## Crystals of three elements: band gap, volume per atom and density

The table lists band gap, volume per atom and density for 7 crystals of three elements, calculated with optB88-vdW+U in VASP. Unlike the other columns, the mean atomic mass comes from the formula alone.

| crystal | structure | band gap (eV) | volume per atom (Å³) | density (g/cm³) | mean atomic mass (u) |
|---|---|---|---|---|---|
| PbTiO3 | cubic perovskite | 2.2 | 12.60 | 7.989 | 60.6 |
| Mn3WO6 | R-3 | 1.6 | 12.20 | 6.050 | 44.5 |
| CeSnO4 | P4/nmm | 0.6 | 12.65 | 7.061 | 53.8 |
| CeSnO4 | P4/mmm | 0.4 | 12.71 | 7.031 | 53.8 |
| Zn3TeS2 | P3m1 | 0.3 | 22.56 | 4.758 | 64.6 |
| Cd3TeS2 | P3m1 | 0.0 | 28.93 | 5.060 | 88.2 |
| Hg3TeS2 | P3m1 | 0.0 | 29.94 | 7.334 | 132.2 |

The mean band gap is 0.1 eV for the 3 crystals that contain sulfur and 1.2 eV for the remainder. In most cases, the volume per atom decreases as the band gap increases. PbTiO3 departs from this. Its band gap is larger than that of Mn3WO6 (2.2 eV against 1.6 eV), yet its volume per atom is larger (12.60 Å³ against 12.20 Å³).